# Densities of states near the Fermi level across crystals that contain copper

Calculations with PBEsol in CP2K supplied the densities of states near the Fermi level for the 9 crystals that contain copper listed here. Relaxation of the crystal structures preceded these calculations and was carried out with r2SCAN. Mean atomic masses follow from the chemical formulas and are therefore not computed quantities.

```
crystal     structure  DOS within 0.2 eV of the Fermi level (states/eV per atom)  mean atomic mass (u)
Al4CoCu        P4/mmm                                                      0.518                  38.4
Al6Cu2Rh         P2/m                                                      0.323                  43.5
Al3NiCuRu        Amm2                                                      0.523                  50.7
Ba2CuO3          Immm                                                      0.115                  64.4
Cu2As          P4/nmm                                                      0.330                  67.3
TiTaCu6          Pmm2                                                      0.473                  76.3
Al4CuIr5       P4/mmm                                                      0.291                 113.3
BaCuTe2        P4/nmm                                                      0.241                 114.0
Cu2Ir2W3Mo         Pm                                                      0.699                 144.9
```

The density of states near the Fermi level ranges from 0.115 states/eV per atom for Ba2CuO3 to 0.699 states/eV per atom for Cu2Ir2W3Mo. Knowing the mean atomic mass of one of these crystals says little about its density of states near the Fermi level.